We calculate the minimum direct gap, surface energy, mean nearest-neighbour distance and electron affinity of 9 films with (010) faces with PBE, using the unnamed plane-wave code, and collect the results below.

| crystal | crystal structure | film | minimum direct gap (eV) | surface energy (J/m²) | mean nearest-neighbour distance (Å) | electron affinity (eV) |
|---|---|---|---|---|---|---|
| K2SiPbTe4(010) | C2/m | 4.2 Å | 1.73 | -0.035 | 2.87 | 3.08 |
| In4As2PN(010) | Cm | 4.1 Å | 1.66 | 0.356 | 2.34 | 3.76 |
| Ge2Sn2C(010) | Cm | 7.9 Å | 0.24 | 0.413 | 2.30 | 4.17 |
| MgGeP2(010) | Pna2_1 | 8.2 Å | 1.55 | 0.580 | 2.35 | 4.11 |
| YTaPb2O6(010) | Amm2 | 9.3 Å | 2.58 | 0.683 | 2.06 | 3.56 |
| SiGeO4(010) | P2_1/c | 8.7 Å | 2.80 | 0.820 | 1.78 | 5.56 |
| YScInN3(010) | Imm2 | 9.5 Å | 1.44 | 0.869 | 2.28 | 2.60 |
| Mg2ZnSi3N6(010) | Cm | 13.8 Å | 1.19 | 0.877 | 1.78 | 3.34 |
| ZrO2(010) | P2_1/c | 5.2 Å | 2.15 | 2.135 | 1.98 | 1.72 |

A larger mean nearest-neighbour distance usually goes with a lower surface energy in this set. One exception is ZrO2(010) compared with SiGeO4(010). Its mean nearest-neighbour distance is larger (1.98 Å against 1.78 Å), while its surface energy is higher (2.135 J/m² against 0.820 J/m²).